# A table of lattice parameter b and band gap for crystals of space group P-1 that contain chlorine

What we had here were 8 crystals of space group P-1 that contain chlorine, and for each of them we calculated the lattice parameter b and band gap with r2SCAN+D3(BJ), using VASP 6.6.1.

| crystal | b (Å) | band gap (eV) |
|---|---|---|
| ZrHfCl8 | 7.34 | 4.0 |
| Cd3Br4Cl2 | 6.82 | 3.5 |
| HfSnCl8 | 7.27 | 3.0 |
| PCl2 | 6.29 | 2.6 |
| SbI3Cl8 | 7.06 | 1.4 |
| PdH12C12N2Cl4 | 7.09 | 1.3 |
| PtH12C12N2Cl4 | 7.12 | 1.1 |
| NiH12C12N2Cl4 | 7.23 | 0.8 |

For band gap, the range ran from 0.8 eV for NiH12C12N2Cl4 up to 4.0 eV for ZrHfCl8. Between lattice parameter b and band gap we found no clear relation in this table.